Results for lead-doped crystals: distance to the site's neighbours, change in volume per atom and substitution energy

Calculated values of distance to the site's neighbours, change in volume per atom and substitution energy are given below for 14 lead-doped crystals. All calculations were performed with PBEsol in VASP.

| crystal | crystal structure | defect | mean distance to neighbours (Å) | change in volume (%) | substitution energy (eV) |
|---|---|---|---|---|---|
| Al3BAs2P2 | P3m1 | Pb-doped, cell of 32 atoms | 2.596 | 5.2 | −0.189 |
| ZnGa4CdO8 | F-43m | Pb-doped, cell of 28 atoms | 2.270 | 4.7 | 3.720 |
| Zr2TaNbN4 | Pmm2 | Pb-doped, cell of 32 atoms | 2.418 | 3.0 | 6.448 |
| AlGaIn2As4 | R3m | Pb-doped, cell of 32 atoms | 2.748 | 2.7 | 1.290 |
| AlAgTe2 | P3m1 | Pb-doped, cell of 36 atoms | 3.030 | 2.3 | 0.533 |
| GaIn3P4 | Amm2 | Pb-doped, −0.75% biaxial strain in the (001) plane, cell of 32 atoms | 2.694 | 1.8 | 1.592 |
| Sc3InN4 | I4/mmm | Pb-doped, cell of 32 atoms | 2.349 | 1.5 | 2.280 |
| Al2In3AsP4 | Cm | Pb-doped, cell of 30 atoms | 2.707 | 1.4 | 1.524 |
| ThGa2 | P6/mmm | Pb-doped, −0.75% biaxial strain in the (0001) plane, cell of 24 atoms | 2.577 | 1.1 | 1.840 |
| Si4Ge3Sn | P3m1 | Pb-doped, cell of 32 atoms | 2.583 | 0.5 | 0.810 |
| Sr2SnS4 | Ama2 | Pb-doped, cell of 28 atoms | 2.506 | 0.5 | 1.259 |
| LuNiBi | I-4m2 | Pb-doped, −1% biaxial strain in the (001) plane, cell of 24 atoms | 2.729 | 0.2 | 0.594 |
| Mg3Sc | Cu3Au type | Pb-doped, cell of 32 atoms | 3.160 | −0.1 | −1.014 |
| LaAuO2 | P6_3/mmc | Pb-doped, cell of 32 atoms | 2.436 | −0.1 | 6.903 |

The substitution energy is highest for Pb-doped LaAuO2 and lowest for Pb-doped Mg3Sc, with values of 6.903 eV and −1.014 eV respectively. In general, the substitution energy is lower where the distance to the site's neighbours is larger. An exception is seen for Pb-doped AlGaIn2As4 and Pb-doped Al3BAs2P2: Pb-doped AlGaIn2As4 has the larger distance to the site's neighbours of the two (2.748 Å against 2.596 Å), yet its substitution energy is higher (1.290 eV against −0.189 eV).

The defect energies refer to the pure elements as the source and sink of exchanged atoms. The defects are neutral.